### Calculated values of electron affinity, minimum direct gap and ionisation energy across films that contain mercury

Using VASP 6.6.1 at the r2SCAN+D3(BJ) level, we calculated the electron affinity, minimum direct gap and ionisation energy of 6 films that contain mercury. The results are tabulated below. Before these calculations, all structures had been relaxed with PBEsol.

\begin{tabular}{lrrrrr}
\hline
crystal & crystal structure & film & electron affinity (eV) & minimum direct gap (eV) & ionisation energy (eV) \\
\hline
HgSe(110) & zinc blende & 10.9 Å & 4.899 & 0.5 & 5.441 \\
ZnHgSe2(10-10) & P6\_3mc & 7.2 Å & 4.523 & 1.0 & 5.532 \\
Hg2TeSe(110) & Pmc2\_1 & 7.7 Å & 4.375 & 0.9 & 5.248 \\
Cd2HgSeS2(11-20) & P3m1 & 8.4 Å & 4.369 & 1.6 & 5.946 \\
ZnHg4Se5(11-20) & R3m & 4.3 Å & 4.021 & 1.6 & 5.610 \\
CdHgTeS(11-20) & P3m1 & 4.4 Å & 3.611 & 2.2 & 5.772 \\
\hline
\end{tabular}

The minimum direct gap and the electron affinity broadly move in opposite directions: crystals with a larger minimum direct gap mostly show a smaller electron affinity. Compare ZnHgSe2(10-10) with Hg2TeSe(110): the former has the larger minimum direct gap, at 1.0 eV against 0.9 eV, but its electron affinity of 4.523 eV is larger than the 4.375 eV of Hg2TeSe(110). The minimum direct gap ranges from 0.5 eV for HgSe(110) to 2.2 eV for CdHgTeS(11-20).